Point defects in crystals that contain oxygen: maximum atomic spin moment and gap between filled and empty levels

Each row of the table is one of 9 point defects in crystals that contain oxygen, and the columns give the maximum atomic spin moment and gap between filled and empty levels. All values come from calculations with HSE06, run in VASP 6.6.1. The crystal structures had been relaxed with PBEsol before these calculations were made.

| crystal | crystal structure | defect | max. spin moment of an atom (μB) | gap between filled and empty levels (eV) |
|---|---|---|---|---|
| Zr2HfTiO8 | Pm | H interstitial, cell of 25 atoms | 0.84 | 1.07 |
| LiNbO3 | R3c | Ti-doped, cell of 40 atoms | 0.24 | 0.00 |
| AlGaO3 | – | Zn-doped, sheet, cell of 35 atoms | 0.18 | 0.00 |
| SiO2 | P4_12_12 | Cu interstitial, cell of 25 atoms | 0.31 | 0.74 |
| GeSnO4 | P-42_1m | Sn vacancy, cell of 23 atoms | 0.70 | 0.97 |
| Si3SnO8 | C2 | Al-doped, cell of 24 atoms | 0.16 | 0.00 |
| Ga2O3 | R-3c | Gd-doped, cell of 40 atoms | 6.84 | 4.36 |
| CaV2O6 | C2/m | W-doped, cell of 27 atoms | 0.53 | 0.71 |
| Si2GeO6 | C2 | 25% Al | 0.25 | 0.00 |

The maximum atomic spin moment and the gap between filled and empty levels tend to go together in this table: a larger maximum atomic spin moment usually comes with a larger gap between filled and empty levels. Compare W-doped CaV2O6 with the Cu interstitial in SiO2. Although W-doped CaV2O6 has the larger maximum atomic spin moment (0.53 μB, against 0.31 μB for the Cu interstitial in SiO2), its gap between filled and empty levels of 0.71 eV is smaller than the 0.74 eV of the Cu interstitial in SiO2.